We calculated the band gap, electron affinity and ionisation energy of 8 single layers with r2SCAN. The calculations were run in GPAW 26.7.0, and the results are collected in the table below.

```
crystal     band gap (eV)  electron affinity (eV)  ionisation energy (eV)
TiSnS4               0.41                    6.34                    6.75
Hf3SnSe2S6           0.47                    6.02                    6.50
HfSn2Se6             0.67                    5.56                    6.23
Hf4TiSe10            0.38                    5.32                    5.70
Hf2TeSe2S            0.47                    4.81                    5.28
GaAs                 0.64                    4.76                    5.40
NbReSe4              1.20                    4.32                    5.52
CaMg2Cl6             6.21                    2.42                    8.63
```

Among these crystals the band gap is largest for CaMg2Cl6 and smallest for Hf4TiSe10, with values of 6.21 eV and 0.38 eV. Broadly, the band gap moves against the electron affinity: a larger electron affinity mostly goes with a smaller band gap. Compare Hf3SnSe2S6 with Hf4TiSe10: the electron affinity of Hf3SnSe2S6 is larger (6.02 eV against 5.32 eV), while its band gap is larger (0.47 eV against 0.38 eV). This runs against the tendency. Averaged over the 5 crystals that contain selenium, the band gap is 0.64 eV, compared with 2.42 eV for the rest.